**Calculated ionisation energy, electron affinity and band gap of films that contain cadmium**

For 13 films that contain cadmium, the ionisation energy, electron affinity and band gap were obtained from LDA calculations in CP2K and are collected in the following table. All calculations were performed on geometries previously relaxed with PBEsol.

| crystal | crystal structure | film | ionisation energy (eV) | electron affinity (eV) | band gap (eV) |
|---|---|---|---|---|---|
| MnCdSeS(11-20) | R3m | 3.8 Å | 4.863 | 4.44 | 0.419 |
| Zn3CdHgSe5(100) | Imm2 | 6.2 Å | 5.418 | 4.20 | 1.213 |
| Cd3HgTe4(010) | Cm | 6.9 Å | 5.536 | 3.85 | 1.686 |
| CdTe(11-20) | wurtzite | 4.6 Å | 5.727 | 3.32 | 2.404 |
| Zn4CdSe5(11-20) | R3m | 8.1 Å | 5.757 | 4.07 | 1.682 |
| CdHg2S3(11-20) | P3m1 | 8.3 Å | 5.776 | 4.83 | 0.949 |
| Cd5TeS4(11-20) | R3m | 8.4 Å | 5.791 | 4.43 | 1.358 |
| MgCdSeS(11-20) | R3m | 6.2 Å | 5.984 | 3.93 | 2.056 |
| Zn3Cd2Se2S3(11-20) | R3m | 6.0 Å | 6.065 | 4.03 | 2.033 |
| ZnCdO2(11-20) | P3m1 | 6.8 Å | 6.226 | 5.33 | 0.893 |
| Zn3CdO4(11-20) | P3m1 | 8.2 Å | 6.240 | 5.31 | 0.932 |
| Cd2SnO4(010) | Pbam | 10.0 Å | 6.324 | 5.71 | 0.618 |
| CdF2(110) | fluorite | 9.5 Å | 7.728 | 5.12 | 2.605 |

A tendency for the band gap to be smaller in crystals whose electron affinity is larger can be seen in the table. This tendency does not hold for CdF2(110) and Zn4CdSe5(11-20). Although CdF2(110) has the larger electron affinity of the two (5.12 eV against 4.07 eV), its band gap, 2.605 eV, is larger than that of Zn4CdSe5(11-20), 1.682 eV.